### Results for single layers: mean nearest-neighbour distance and energy above the bulk

The table below lists the mean nearest-neighbour distance and energy above the bulk of 8 single layers, which I calculated with PET-OMAD-S+D3(BJ) in UPET.

| crystal | mean nearest-neighbour distance (Å) | energy above the bulk (J/m²) |
|---|---|---|
| BiSb5Te6Se3 | 2.95 | 0.708 |
| Bi4SeS5 | 2.76 | 0.568 |
| WSe2 | 2.52 | 0.918 |
| WTeS | 2.51 | 0.926 |
| WMoSe2S2 | 2.42 | 0.878 |
| WS2 | 2.39 | 0.910 |
| GeP | 2.33 | 0.794 |
| WO2 | 2.03 | 0.588 |

In this table the energy above the bulk and the mean nearest-neighbour distance showed no clear relation. I split the table into the 5 crystals that contain tungsten and the remainder. The mean energy above the bulk was 0.844 J/m² for the first group and 0.690 J/m² for the second.